Maximum atomic spin moment, product of resistivity and mean free path and density of states near the Fermi level for a set of crystals that contain cobalt

The following table gives maximum atomic spin moment, product of resistivity and mean free path and density of states near the Fermi level for each of 11 crystals that contain cobalt, as calculated at the PBE level in VASP 6.6.1.

| crystal | max. spin moment of an atom (μB) | resistivity × mean free path (×10⁻¹⁶ Ω m²) | DOS within 0.2 eV of the Fermi level (states/eV per atom) |
|---|---|---|---|
| TaCo2Cu (P4/mmm) | 0.169 | 16.0 | 0.60 |
| ZnCo3C (Pm-3m) | 0.397 | 14.1 | 0.73 |
| TiAlCoAg (P4mm) | 0.461 | 11.3 | 0.82 |
| AlCo (NiAs type) | 0.681 | 8.1 | 0.81 |
| CdCo3N (Pm-3m) | 1.088 | 11.4 | 0.89 |
| AlCo2Ag (P-6m2) | 1.096 | 11.6 | 1.12 |
| AlCo2Ni (P-6m2) | 1.377 | 9.8 | 1.19 |
| AlCo3 (P-6m2) | 1.652 | 9.6 | 0.79 |
| CoNiCu2 (Cmmm) | 1.655 | 6.5 | 1.24 |
| Co3Ir (P-6m2) | 1.717 | 6.9 | 1.18 |
| Fe2CoNi (P4mm) | 2.504 | 7.2 | 1.05 |

The product of resistivity and mean free path and the maximum atomic spin moment tend to move in opposite directions: a larger product of resistivity and mean free path usually comes with a smaller maximum atomic spin moment. Against this trend, AlCo2Ag has a larger product of resistivity and mean free path than TiAlCoAg (11.6 ×10⁻¹⁶ Ω m² versus 11.3 ×10⁻¹⁶ Ω m²), and still the maximum atomic spin moment of AlCo2Ag is larger: 1.096 μB against 0.461 μB. A further exception appears for AlCo2Ni and AlCo. Here AlCo2Ni has a larger product of resistivity and mean free path, 9.8 ×10⁻¹⁶ Ω m² compared with 8.1 ×10⁻¹⁶ Ω m², but a maximum atomic spin moment that is larger, 1.377 μB compared with 0.681 μB. Among the entries, 3 contain nickel. Their mean product of resistivity and mean free path is 7.8 ×10⁻¹⁶ Ω m², compared with 11.1 ×10⁻¹⁶ Ω m² for the rest.